### Density of states near the Fermi level, volume per atom and density of crystals of space group Cm that contain germanium

Table 1 lists the density of states near the Fermi level, volume per atom and density of 6 crystals of space group Cm that contain germanium. I calculated all values with PBE in Quantum ESPRESSO.

| crystal | DOS within 0.2 eV of the Fermi level (states/eV per atom) | volume per atom (Å³) | density (g/cm³) |
|---|---|---|---|
| Si2GeC | 0.12 | 15.19 | 3.85 |
| Mg2CuGeO4 | 0.34 | 10.69 | 4.83 |
| Si4GeSn3 | 0.03 | 26.22 | 4.28 |
| GePb2C | 0.19 | 25.73 | 8.05 |
| W3Si4Ge2 | 0.14 | 14.25 | 10.48 |
| Ta3Si5Ge | 0.28 | 15.02 | 9.29 |

Crystals with a larger volume per atom tend to have a lower density of states near the Fermi level, although the trend is not strict. This does not hold for GePb2C and Si2GeC. Although GePb2C has the larger volume per atom (25.73 Å³ against 15.19 Å³), its density of states near the Fermi level (0.19 states/eV per atom) is higher than that of Si2GeC (0.12 states/eV per atom).